Defect formation energy, maximum shift of a host atom, outward shift of the neighbours and density of states near the Fermi level of point defects in crystals that contain phosphorus

This entry recorded the defect formation energy, maximum shift of a host atom, outward shift of the neighbours and density of states near the Fermi level of 8 point defects in crystals that contain phosphorus. All values were calculated at the PBEsol level with the unnamed code.

| crystal | crystal structure | defect | defect formation energy (eV) | max. shift of a host atom (Å) | mean outward shift of neighbours (Å) | DOS within 0.4 eV of the Fermi level (states/eV per atom) |
|---|---|---|---|---|---|---|
| LiNiP2O7 | C2 | O vacancy (site 4 of 4), cell of 32 atoms | 1.5 | 0.8 | 0.799 | 0.25 |
| Fe3P | I-4 | Fe vacancy (next to 10 Fe and 4 P), cell of 31 atoms | 1.2 | 0.1 | -0.026 | 1.00 |
| Nb2AsP | Imm2 | Nb vacancy (next to 2 As and 4 P), cell of 35 atoms | 4.4 | 0.1 | -0.029 | 0.47 |
| Ti3Mo3P4C2 | P-3m1 | P-on-C antisite, cell of 48 atoms | -0.9 | 0.2 | 0.141 | 0.43 |
| AlP | NiAs type | P vacancy, cell of 47 atoms | 1.9 | 0.1 | 0.076 | 0.15 |
| AlGa3P2N2 | P3m1 | P vacancy (next to 3 Al and 1 Ga), +2.4% biaxial strain in the (0001) plane, cell of 31 atoms | 2.5 | 0.2 | -0.059 | 0.10 |
| InSnPBr | R3m | Sn vacancy, cell of 27 atoms | 0.6 | 0.2 | 0.225 | 0.35 |
| InBP2 | P3m1 | In-on-B antisite, cell of 36 atoms | -0.9 | 0.5 | 0.397 | 0.15 |

Of the crystals listed, the O vacancy in LiNiP2O7 had the largest outward shift of the neighbours, 0.799 Å, and the P vacancy in AlGa3P2N2 had the smallest outward shift of the neighbours, -0.059 Å. The crystals with the larger maximum shift of a host atom generally also had the larger outward shift of the neighbours. Not every crystal followed this tendency. The P vacancy in AlGa3P2N2, with a maximum shift of a host atom of 0.2 Å, had a larger maximum shift of a host atom than the P vacancy in AlP (0.1 Å), yet its outward shift of the neighbours of -0.059 Å was smaller than the 0.076 Å of the P vacancy in AlP.

The defects were taken as neutral, and their energies were given for atoms exchanged with the pure elements.